This table collects calculated volume per atom and density for 12 crystals of space group P3m1. The method throughout is rev-vdW-DF2, and the program is Quantum ESPRESSO. The mean atomic mass listed here follows from the formula alone and is not an output of the calculations.

```
crystal     volume per atom (Å³)  mean atomic mass (u)  density (g/cm³)
IrTeO                       17.0                   112           10.938
W4Te5Se3                    23.6                   134            9.427
HfPbCO                      18.6                   103            9.253
Ta2NbReTe8                  26.8                   138            8.587
GePbCO                      16.0                    77            7.976
Mo3Se5S                     19.8                    79            6.660
Ge5SnC2                     17.6                    63            5.972
Sn3Se5S                     25.8                    87            5.599
Si6GePb2C7                  13.8                    46            5.547
AlGe2SbSe5                  23.3                    77            5.453
ZrSi3Ge2C2                  15.2                    43            4.709
AlBN2                        8.0                    16            3.422
```

As a rule, crystals with a larger volume per atom also have a higher mean atomic mass, though the tendency is not strict. AlGe2SbSe5 and IrTeO show an exception. The volume per atom is larger for AlGe2SbSe5 (23.3 Å³, against 17.0 Å³ for IrTeO), yet the mean atomic mass of AlGe2SbSe5 is lower: 77 u against 112 u. W4Te5Se3 and AlGe2SbSe5 have nearly the same volume per atom (23.6 Å³ and 23.3 Å³), but clearly different mean atomic masses: 134 u and 77 u.